Crystals of two elements: density and Poisson's ratio

This table gives the density and Poisson's ratio of 9 crystals of two elements. The figures were calculated, using MEAM within LAMMPS.

| crystal | structure | density (g/cm³) | Poisson's ratio |
|---|---|---|---|
| ZrAg | R-3m | 8.1 | 0.3409 |
| Li3Mg | Fm-3m | 0.9 | 0.3316 |
| Li7Mg | Im-3m | 0.7 | 0.3306 |
| Mg5Al3 | Amm2 | 2.0 | 0.3091 |
| LiMg3 | Fm-3m | 1.5 | 0.2954 |
| Si5C3 | P-43m | 2.9 | 0.2605 |
| SiC | P6_3mc | 3.2 | 0.2479 |
| Si7C | P-43m | 2.5 | 0.2475 |
| Li5Mg3 | Cmmm | 1.1 | 0.2327 |

For the Poisson's ratio, the extremes are ZrAg (0.3409) and Li5Mg3 (0.2327), the former being the highest and the latter the lowest. Knowing the density of a crystal here tells us little about its Poisson's ratio. The mean Poisson's ratio is 0.2520 among the 3 crystals that contain carbon and 0.3067 among those that do not.